### Formation energy and mean nearest-neighbour distance computed for crystals that contain cadmium

For 21 crystals that contain cadmium, formation energy and mean nearest-neighbour distance were calculated with PBEsol using VASP 6.6.1 and are tabulated below. The formula alone gives the mean atomic mass. It is not a calculated result.

```
crystal              formation energy (eV/atom)  mean atomic mass (u)  mean nearest-neighbour distance (Å)
Cd4Sn3Pb (I-42m)                         0.1181                   127                                 2.94
CdHg2SnSe4 (Pmmm)                       −0.2957                   119                                 2.84
La2YCd3 (P-3m1)                         −0.3172                   117                                 3.25
Cd4Te3Se (Amm2)                         −0.4093                   114                                 2.73
In2Cd5Ag (I4/mmm)                        0.0280                   112                                 3.10
CdSnTeSe (Pmm2)                         −0.3358                   109                                 2.82
Cd3SbP (Cmme)                            0.1431                    98                                 2.69
CdSnTeS (P4/mmm)                        −0.2799                    98                                 2.85
CdHg2SnS4 (Pmmm)                        −0.2945                    95                                 2.73
CaMg2CdTe4 (Cm)                         −0.8168                    89                                 2.82
Cd3TeS2 (Cmc2_1)                        −0.5252                    88                                 2.58
GaCd2AgSe2S2 (Fmm2)                     −0.5211                    78                                 2.41
AlCd3Ni3As (Pmm2)                       −0.0156                    77                                 2.58
Al3InCd2Se8 (C2)                        −0.7100                    75                                 2.45
ZnCdSeS (Pm)                            −0.6474                    72                                 2.41
TiCdTeO2 (P4/mmm)                       −1.4865                    64                                 2.26
Hf2Cd3SnO9 (P3m1)                       −2.0123                    64                                 2.07
Zn2CdP2 (P-42m)                          0.0872                    61                                 2.48
Cd3CuSn2O8 (Pm)                         −1.2732                    55                                 2.10
CdGeCO (R3m)                             0.3714                    53                                 2.01
MnCd2O4 (I4/mmm)                        −1.2407                    49                                 1.97
```

- On the whole, the mean nearest-neighbour distance is larger where the mean atomic mass is higher.
- The trend does not hold for Cd4Te3Se and CdSnTeS. Cd4Te3Se has the higher mean atomic mass, 114 u against 98 u, but its mean nearest-neighbour distance is smaller, 2.73 Å against 2.85 Å.
- CdHg2SnSe4 and In2Cd5Ag also depart from the tendency: the mean atomic mass of CdHg2SnSe4 is higher (119 u against 112 u), but its mean nearest-neighbour distance is smaller (2.84 Å against 3.10 Å).
- The largest mean nearest-neighbour distance belongs to La2YCd3, at 3.25 Å. The smallest mean nearest-neighbour distance belongs to MnCd2O4, at 1.97 Å.